**Volume per atom, minimum optical phonon frequency and density for a set of crystals that contain gallium**

The table lists the volume per atom, minimum optical phonon frequency and density of 11 crystals that contain gallium, calculated with MACE-MPA-0 in MACE.

| crystal | volume per atom (Å³) | min. optical phonon at Γ (cm⁻¹) | density (g/cm³) |
|---|---|---|---|
| GaRu2P (P2_1) | 13.752 | 112 | 9.1 |
| YSc4GaN6 (P4mm) | 12.028 | -197 | 4.9 |
| Al2Ga3Bi2As3 (R3m) | 27.601 | 28 | 5.4 |
| YSc2GaN4 (C2/m) | 12.188 | -175 | 5.2 |
| Be4GaRe (F-43m) | 9.747 | 165 | 8.3 |
| Al4Ga4Sb3As5 (Pm) | 25.744 | 44 | 4.5 |
| Ga3SbPN (Cm) | 19.674 | 68 | 5.3 |
| GaInAsN (R3m) | 19.491 | 66 | 5.8 |
| Zr2GaBiTe2 (P-4m2) | 23.952 | 66 | 8.3 |
| AlGa2Ag3O6 (C2/m) | 12.191 | 91 | 6.7 |
| AlGa2Sb2As (Imm2) | 27.583 | 55 | 4.9 |

Of all entries, Be4GaRe has the highest minimum optical phonon frequency (165 cm⁻¹) and YSc4GaN6 the lowest (-197 cm⁻¹). In most cases, the crystals with the higher minimum optical phonon frequency also have the higher density. One exception is Al4Ga4Sb3As5. Its minimum optical phonon frequency is higher than that of YSc2GaN4, 44 cm⁻¹ against -175 cm⁻¹, but its density is lower, 4.5 g/cm³ against 5.2 g/cm³. Averaged over the 4 crystals that contain nitrogen, the minimum optical phonon frequency is -60 cm⁻¹, against 80 cm⁻¹ for the others. Where the table shows a negative frequency, read it as an imaginary frequency: the structure is not stable in this form. Whether each of these crystals can actually be made is not shown by such calculations, and some are known only on paper.